**Bulk modulus and minimum optical phonon frequency for a set of crystals that contain palladium**

For 15 crystals that contain palladium, the bulk modulus and minimum optical phonon frequency were calculated with PET-MAD-S 1.6, using UPET 0.3.1, and the results are collected in the following table.

| crystal | bulk modulus (GPa) | min. optical phonon at Γ (cm⁻¹) |
|---|---|---|
| InPd2 (P6_3/mmc) | 130.07 | -33.2 |
| NaPd2 (P6_3/mmc) | 84.68 | 32.1 |
| K4PdPt (R-3m) | 16.73 | 39.1 |
| PdIrGe (P4/nmm) | 169.06 | 50.7 |
| La2Pd2Bi (P4/mbm) | 63.28 | 51.2 |
| Ti4Pd3PtSi8 (Pm) | 131.64 | 56.3 |
| Ba2PdH6 (Cmce) | 32.57 | 56.8 |
| PdPtGe2 (Pmn2_1) | 130.48 | 63.0 |
| BaPd2SbP (P4mm) | 54.89 | 78.0 |
| TaPdGe (P4/nmm) | 153.30 | 87.8 |
| Al3Pd4Sn (R3) | 138.81 | 100.7 |
| BaPd2GeP (P4mm) | 71.94 | 103.4 |
| TaPd8 (I4/mmm) | 168.05 | 107.4 |
| YPdBi (half-Heusler) | 84.61 | 126.8 |
| PdSnH6 (R-3) | 29.67 | 153.8 |

When the minimum optical phonon frequency is compared with the bulk modulus, no consistent pattern is found for these crystals. The highest minimum optical phonon frequency in the table is found for PdSnH6, at 153.8 cm⁻¹, and the lowest minimum optical phonon frequency for InPd2, at -33.2 cm⁻¹. Imaginary phonon frequencies are listed in the table as negative numbers. Where one appears, the structure cannot be regarded as stable in the form considered.